Crystals of three elements: calculated elastic constant C44, Debye temperature and Poisson's ratio

Calculations with MACE-MPA-0, carried out in MACE, provide the elastic constant C44, Debye temperature and Poisson's ratio of the 13 crystals of three elements listed below.

```
crystal          structure  C44 (GPa)  elastic Debye temperature (K)  Poisson's ratio
TiSiC2                 R3m      57.40                            603            0.333
Si6SnPb              P-42m      31.23                            289            0.319
AlInAs2                R3m      21.47                            262            0.322
BaSiO3    cubic perovskite     199.13                            592            0.264
FeCo6Pt7            P4/mmm     133.40                            369            0.298
Ce2CoO4             I4/mmm      31.02                            362            0.345
InB4Sb5                R3m      19.00                            259            0.352
CoNiCu2               R-3m      59.57                            427            0.304
ZrV4N5                R-3m     119.81                            603            0.329
CrMo3N4              P-3m1     189.57                            741            0.298
SrCuO2              P4/mmm      42.49                            463            0.260
CrMoN2                P3m1     158.48                            738            0.297
Hf5CN4                R-3m     161.03                            485            0.268
```

As a rule, though not without exceptions, the crystals with the higher elastic constant C44 are those with the lower Poisson's ratio. One exception is CrMo3N4, compared with SrCuO2. Although the elastic constant C44 of CrMo3N4 is higher (189.57 GPa against 42.49 GPa), its Poisson's ratio (0.298) is higher than that of SrCuO2 (0.260). The Poisson's ratio ranges from 0.260 for SrCuO2 to 0.352 for InB4Sb5.